### Table of electron affinity and minimum direct gap for films with (110) faces

Calculated values of electron affinity and minimum direct gap are tabulated for 6 films with (110) faces. The method is MS2 and the program VASP. The geometries used here come from relaxations with r2SCAN.

| crystal | crystal structure | film | electron affinity (eV) | minimum direct gap (eV) |
|---|---|---|---|---|
| HgTe(110) | zinc blende | 11.5 Å | 4.50 | 0.4 |
| InSb(110) | zinc blende | 9.2 Å | 3.86 | 0.9 |
| CaSe(110) | rock salt | 6.2 Å | 2.55 | 1.5 |
| Na2Se(110) | antifluorite | 14.5 Å | 2.27 | 2.6 |
| Ta2O5(110) | C2/c | 9.1 Å | 3.50 | 3.2 |
| MgO(110) | zinc blende | 6.5 Å | 2.51 | 3.4 |

- The minimum direct gap tends to fall as the electron affinity rises.
- The tendency does not hold for Ta2O5(110) and CaSe(110). Although Ta2O5(110) has the larger electron affinity of the two (3.50 eV, 2.55 eV), its minimum direct gap of 3.2 eV is larger than the 1.5 eV of CaSe(110).
- CaSe(110) and MgO(110) have nearly the same electron affinity (2.55 eV and 2.51 eV) but clearly different minimum direct gaps (1.5 eV and 3.4 eV).